**Crystals that contain iron and their calculated maximum atomic spin moment and Fermi velocity**

Below are calculated values of the maximum atomic spin moment and Fermi velocity for 15 crystals that contain iron, obtained with LDA in CP2K 2026.2. The crystal structures had been relaxed beforehand with PBEsol. The mean atomic mass needs no calculation, as it follows from the formula alone.

```
crystal	max. spin moment of an atom (μB)	mean Fermi velocity (×10⁵ m/s)	mean atomic mass (u)
FeCo (Cmmm)	2.7	3.7	57.39
FeNi (P4/mmm)	2.7	4.8	57.27
MnFeCo2 (Imm2)	3.0	3.3	57.16
TlFeCo2 (Heusler)	2.9	4.4	94.52
AlFe2Sn (Heusler)	0.2	2.8	64.35
TiVFe2 (P4/mmm)	0.6	2.6	52.62
FeCo2 (I4/mmm)	2.6	4.0	57.90
MnFe (CsCl type)	1.8	3.4	55.39
FeCo (Cmme)	2.5	2.8	57.39
InFeCo2 (Heusler)	2.9	5.0	72.13
AlFe3 (Fm-3m)	2.4	2.6	48.63
CrFeAs2 (P-3m1)	0.0	1.7	64.42
FeCo3 (Pmmm)	2.6	3.3	58.16
Fe2CoNi (P2/m)	2.7	2.8	57.33
AlFe3 (Cu3Au type)	2.4	3.1	48.63
```

As a rule, though not in every case, the crystals with a larger maximum atomic spin moment are also those with a higher Fermi velocity. Fe2CoNi and MnFe go against this tendency: with a maximum atomic spin moment of 2.7 μB, Fe2CoNi exceeds MnFe (1.8 μB) in this respect, yet its Fermi velocity, 2.8 ×10⁵ m/s, is lower than that of MnFe, 3.4 ×10⁵ m/s.

The 8 crystals that contain cobalt have a mean maximum atomic spin moment of 2.7 μB, compared with 1.4 μB for the others. Of all the crystals listed, MnFeCo2 has the largest maximum atomic spin moment (3.0 μB) and CrFeAs2 the smallest (0.0 μB).